The lattice parameter c and volume per atom given here for 9 crystals of space group P3m1 that contain rhodium are computed values. They come from PBE calculations carried out with Quantum ESPRESSO 7.5.

```
crystal	c (Å)	volume per atom (Å³)
Co2NiRh	8.21	11.9
FeNi2Rh	8.28	12.2
NiRhRu2	8.40	13.3
Co2AgRh	8.70	13.6
Al2NiRh	8.13	13.9
Cu2AgRh	8.84	14.1
NiPt2Rh	8.89	14.3
AgRhRu2	9.14	14.8
AgRhIr2	9.19	15.1
```

Of all crystals listed, AgRhIr2 has the largest volume per atom (15.1 Å³). Co2NiRh has the smallest volume per atom (11.9 Å³). Crystals with a larger volume per atom tend to have a larger lattice parameter c. The trend is not strict. The trend does not hold for Al2NiRh and FeNi2Rh. Al2NiRh has a larger volume per atom than FeNi2Rh (13.9 Å³ and 12.2 Å³). Its lattice parameter c of 8.13 Å is still smaller than the 8.28 Å of FeNi2Rh.